**Point defects in crystals that contain hafnium and their maximum gap near the Fermi level, distance to the site's neighbours and change in volume per atom**

All entries are calculated values: the maximum gap near the Fermi level, distance to the site's neighbours and change in volume per atom of 9 point defects in crystals that contain hafnium, computed with r2SCAN using VASP 6.6.1.

| crystal | crystal structure | defect | max. gap near the Fermi level (eV) | mean distance to neighbours (Å) | change in volume (%) |
|---|---|---|---|---|---|
| ZrHf3O8 | I-42m | Cu-doped, cell of 24 atoms | 3.74 | 1.942 | -0.47 |
| HfO2 | P4_2/nmc | Nb-doped, cell of 24 atoms | 3.30 | 2.007 | -0.37 |
| SrHfO3 | Imma | 16.7% F | 4.50 | 2.230 | 2.15 |
| HfSiO4 | I4_1/amd | 16.7% Na | 4.63 | 2.350 | 2.26 |
| Zr2HfTiO8 | C222 | 12.5% N | 1.31 | 2.133 | 1.60 |
| Ba2ZrHfO6 | Fm-3m | K-doped, cell of 40 atoms | 4.02 | 3.007 | -0.17 |
| HfSiC2 | P3m1 | N-doped, cell of 32 atoms | 1.02 | 1.795 | -0.78 |
| ZrHfO4 | Pban | In-doped, cell of 24 atoms | 4.44 | 2.113 | 1.65 |
| Ba2SrHf3O9 | Cmmm | 5.56% F | 4.25 | 2.165 | 0.41 |

K-doped Ba2ZrHfO6 and N-doped HfSiC2 mark the two ends of the distance to the site's neighbours range, at 3.007 Å and 1.795 Å respectively. A larger change in volume per atom is, for most entries, accompanied by a larger distance to the site's neighbours. In-doped ZrHfO4 and K-doped Ba2ZrHfO6 run counter to this tendency. With 1.65 %, In-doped ZrHfO4 has a larger change in volume per atom than K-doped Ba2ZrHfO6 with -0.17 %, but a smaller distance to the site's neighbours: 2.113 Å compared with 3.007 Å.